Calculations with MACE-MPA-0 in MACE gave the Young's modulus and elastic constant C13 of 13 crystals that contain gallium, which are collected in this table.

```
crystal      structure  Young's modulus (GPa)  C13 (GPa)
Al2GaIn4Sb7        R3m                   51.7       25.0
Ga2InAsP2         P3m1                   87.3       37.9
Ga4InSb4P          I-4                   65.5       39.0
GaBPN             P3m1                  150.3       42.7
AlGaS3             R-3                   62.7       48.4
GaIn2As2P        I-4m2                   67.9       50.9
EuGaRu2As         I4mm                  122.5       69.1
CsGaRe2O6       P4/mmm                  153.8       81.8
GaInFe2O6        P-3m1                  133.8       85.0
Y2ScGaN4          R-3m                  223.8       89.3
V3Mn3Ga2N2       P-4m2                  189.5       96.2
GaRh3Ge2        P6/mmm                  178.2       98.6
TaVBe2Ga2        P-6m2                  251.2      123.3
```

The calculated Young's modulus was highest for TaVBe2Ga2 (251.2 GPa) and lowest for Al2GaIn4Sb7 (51.7 GPa). Where the elastic constant C13 was higher, the Young's modulus was usually higher too. The tendency did not hold for AlGaS3 and Ga2InAsP2. AlGaS3 had an elastic constant C13 of 48.4 GPa and a Young's modulus of 62.7 GPa, while Ga2InAsP2 had 37.9 GPa and 87.3 GPa, so the higher elastic constant C13 came with the lower Young's modulus.